For 7 crystals that contain gadolinium, we calculated the maximum atomic spin moments. The calculations used PBE+U and were carried out in ABINIT. A separate method, PBEsol, was used to relax the structures first. No calculation was needed for the mean atomic mass. The chemical formula fixes it.

```
crystal,structure,max. spin moment of an atom (μB),mean atomic mass (u)
GdRh3B,Pm-3m,7.049,95.36
LaGdP2O8,I-4m2,6.996,40.51
LaGdAs2O8,I-4m2,6.997,47.83
Gd2SeO2,P-3m1,7.000,85.09
GdIn,CsCl type,7.135,136.03
GdN,rock salt,7.031,85.63
GdAg3B,Pm-3m,7.183,98.33
```

There is a clear tendency here. The mean atomic mass is usually higher when the maximum atomic spin moment is larger. GdAg3B and GdIn go against this tendency. GdAg3B has the larger maximum atomic spin moment, 7.183 μB against 7.135 μB. Yet its mean atomic mass is lower, 98.33 u against 136.03 u.